### Calculated maximum atomic spin moment and defect formation energy of point defects in crystals that contain boron

For 9 point defects in crystals that contain boron, we calculated the maximum atomic spin moment and defect formation energy using PBE as implemented in the unnamed plane-wave code, and the results are collected here.

| crystal | crystal structure | defect | max. spin moment of an atom (μB) | defect formation energy (eV) |
|---|---|---|---|---|
| BSb | zinc blende | Sb vacancy, cell of 31 atoms | 0.108 | 5.9 |
| Fe2WB3 | Amm2 | W vacancy, cell of 35 atoms | 1.742 | 1.6 |
| Fe2CoNiB4 | Pm | Co vacancy, cell of 31 atoms | 0.871 | 1.8 |
| In5BN6 | Cm | N interstitial, cell of 37 atoms | 0.252 | 2.1 |
| FeNiB2 | Pmn2_1 | B vacancy (next to 2 B, 3 Fe and 4 Ni), cell of 31 atoms | 1.140 | 0.9 |
| TiFeB2 | Pmn2_1 | B vacancy (9-fold site), cell of 31 atoms | 1.333 | 2.3 |
| RbBe2BO3F2 | R32 | F vacancy, cell of 35 atoms | 0.048 | 6.7 |
| Al3BN4 | Cmc2_1 | Al interstitial, cell of 33 atoms | 0.143 | 5.7 |
| InBO3 | R-3c | In vacancy, cell of 39 atoms | 0.184 | 9.0 |

The In vacancy in InBO3 shows the highest defect formation energy in the table, at 9.0 eV, while the B vacancy in FeNiB2 shows the lowest, at 0.9 eV. Crystals with a higher defect formation energy tend to have a smaller maximum atomic spin moment. An exception appears for the B vacancy in TiFeB2 and the Co vacancy in Fe2CoNiB4, where the B vacancy in TiFeB2 has the higher defect formation energy (2.3 eV against 1.8 eV) but a larger maximum atomic spin moment (1.333 μB against 0.871 μB). The 4 crystals that contain iron have a mean defect formation energy of 1.6 eV, compared with 5.9 eV for the rest. Defect energies are for neutral defects, with atoms exchanged with the pure elements.